**Crystals that contain gold: elastic constant C12, Fermi velocity and elastic constant C13**

For 6 crystals that contain gold, elastic constant C12, Fermi velocity and elastic constant C13 were computed at the PBE level with VASP, as listed below.

| crystal | C12 (GPa) | mean Fermi velocity (×10⁵ m/s) | C13 (GPa) |
|---|---|---|---|
| InAuP2 (P-4m2) | 47.24 | 6.10 | 47.46 |
| NaAuHg (P-6m2) | 53.07 | 9.69 | 22.60 |
| LaAu3 (P4/mmm) | 67.07 | 6.49 | 69.45 |
| NiAu2Pd (P4/mmm) | 144.47 | 2.87 | 154.96 |
| AuPt (P4/mmm) | 145.11 | 4.82 | 168.46 |
| NiAu (P4/mmm) | 151.43 | 2.78 | 158.74 |

Of all entries, NaAuHg reaches the highest Fermi velocity (9.69 ×10⁵ m/s), while NiAu has the lowest (2.78 ×10⁵ m/s). Where the elastic constant C13 is higher, the Fermi velocity is usually lower. LaAu3 and InAuP2 go against this: LaAu3 has the higher elastic constant C13 (69.45 GPa against 47.46 GPa), yet its Fermi velocity is higher, 6.49 ×10⁵ m/s against 6.10 ×10⁵ m/s.